# Calculated band gap and electron affinity of films with (001) faces

The table below holds 11 films with (001) faces. Its columns give the band gap and electron affinity. The values come from calculations with HSE06 in Quantum ESPRESSO. The crystal structures were relaxed beforehand with r2SCAN.

| crystal | crystal structure | film | band gap (eV) | electron affinity (eV) |
|---|---|---|---|---|
| CaMoO4(001) | I4_1/a | 11.3 Å | 4.8 | 3.7 |
| CaBr2(001) | rutile | 8.8 Å | 5.3 | 2.1 |
| LiScO2(001) | P4_12_12 | 9.9 Å | 4.6 | 1.3 |
| CaCl2(001) | Pnnm | 4.1 Å | 6.8 | 2.1 |
| CdCl2(001) | Pnnm | 3.9 Å | 4.7 | 4.1 |
| NaHS(001) | P2_1/m | 11.6 Å | 4.3 | 1.6 |
| La3SiI5(001) | P-1 | 9.1 Å | 1.0 | 3.2 |
| ZrTiO4(001) | P2_1 | 5.1 Å | 4.2 | 1.4 |
| TiO2(001) | Pbcn | 9.8 Å | 4.0 | 4.0 |
| CsAgCl2(001) | Cmcm | 5.5 Å | 4.3 | 2.2 |
| SrS(001) | rock salt | 17.9 Å | 3.5 | 1.7 |

CdCl2(001) has the largest electron affinity here, 4.1 eV. LiScO2(001) has the smallest, 1.3 eV. Compare the electron affinity with the band gap. No clear pattern connects the two in this table.